The numbers below are calculated, not measured. They give effective electron mass, density and maximum zone-centre phonon frequency without LO shift for 20 crystals that contain bromine, from PBEsol runs in GPAW.

```
crystal             structure  electron mass (mₑ)  density (g/cm³)  max. phonon at Γ, no LO shift (cm⁻¹)
NaBrF2                   R-3m               0.904              3.2                                   490
CaBr2                    Pnnm               0.789              3.5                                   211
RbBrO3                    R3m               0.717              4.0                                   770
Ag2SnBr6                Fm-3m               0.457              5.2                                   231
Na2TeBr3Cl3               R3m               0.441              3.1                                   259
Cs5Br4Cl                 I4/m               0.374              3.7                                   101
Cs2Ca2BrCl5              Cmmm               0.372              3.2                                   270
RbCaBr3      cubic perovskite               0.354              3.4                                   215
Cs2NaBr3                P-3m1               0.350              3.8                                   146
NaBr                rock salt               0.308              3.3                                   136
RbBr                CsCl type               0.306              4.1                                    76
Cs3I2Br                  C2/m               0.281              4.7                                    74
Cs2AgBiBr6              Fm-3m               0.277              5.0                                   175
Na3I2Br                P4/mmm               0.263              3.8                                   172
CsPbBr3      cubic perovskite               0.187              4.8                                    92
AgBr                rock salt               0.183              6.8                                    88
Cu2BrCl                  P3m1               0.163              4.9                                   245
RbPbI2Br               P4/mmm               0.149              4.5                                   102
CuAgBrCl                 P3m1               0.139              5.1                                   242
CuBr              zinc blende               0.112              5.4                                   146
```

Crystals with a higher density mostly have a smaller effective electron mass. It's a tendency, not a rule. The trend breaks for Ag2SnBr6 and Na3I2Br. Their densities are 5.2 g/cm³ and 3.8 g/cm³, their effective electron masses 0.457 mₑ and 0.263 mₑ. So Ag2SnBr6 has the higher density but a larger effective electron mass. Likewise for RbBrO3 and NaBr. For RbBrO3 the density is 4.0 g/cm³, for NaBr it is 3.3 g/cm³. So RbBrO3 has the higher density. But the effective electron mass of RbBrO3 (0.717 mₑ) is larger than that of NaBr (0.308 mₑ).